Data memo: density of states near the Fermi level and Fermi velocity of crystals of the CdI2 type

Calculations with r2SCAN in VASP gave the density of states near the Fermi level and Fermi velocity shown below for 8 crystals of the CdI2 type. Structural relaxation was done separately, with r2SCAN+D3(BJ), prior to these calculations. The mean atomic mass is given for reference. It comes from the formula, not from the calculations.

| crystal | mean atomic mass (u) | DOS within 0.2 eV of the Fermi level (states/eV per atom) | mean Fermi velocity (×10⁵ m/s) |
|---|---|---|---|
| IrTe2 | 149.14 | 0.547 | 6.0 |
| HfTe2 | 144.56 | 0.158 | 3.7 |
| SnTe2 | 124.64 | 0.508 | 8.2 |
| PtSe2 | 117.67 | 0.160 | 3.4 |
| ZrTe2 | 115.47 | 0.222 | 3.9 |
| TiTe2 | 101.02 | 0.419 | 4.1 |
| TaS2 | 81.69 | 0.509 | 5.3 |
| TiSe2 | 68.60 | 0.230 | 3.3 |

As a rule, the Fermi velocity is higher for the crystals whose density of states near the Fermi level is higher. The tendency does not hold for TiSe2 and HfTe2. Although TiSe2 has the higher density of states near the Fermi level, 0.230 states/eV per atom against 0.158 states/eV per atom, its Fermi velocity of 3.3 ×10⁵ m/s is lower than the 3.7 ×10⁵ m/s of HfTe2.

Of all entries, SnTe2 has the highest Fermi velocity (8.2 ×10⁵ m/s). The lowest belongs to TiSe2 (3.3 ×10⁵ m/s). The density of states near the Fermi level of SnTe2, 0.508 states/eV per atom, is close to that of TaS2, 0.509 states/eV per atom. Their Fermi velocities differ clearly: 8.2 ×10⁵ m/s against 5.3 ×10⁵ m/s. For TiTe2 4.1 ×10⁵ m/s, ZrTe2 3.9 ×10⁵ m/s, HfTe2 3.7 ×10⁵ m/s, where one element moves down its group, each step lowers the Fermi velocity.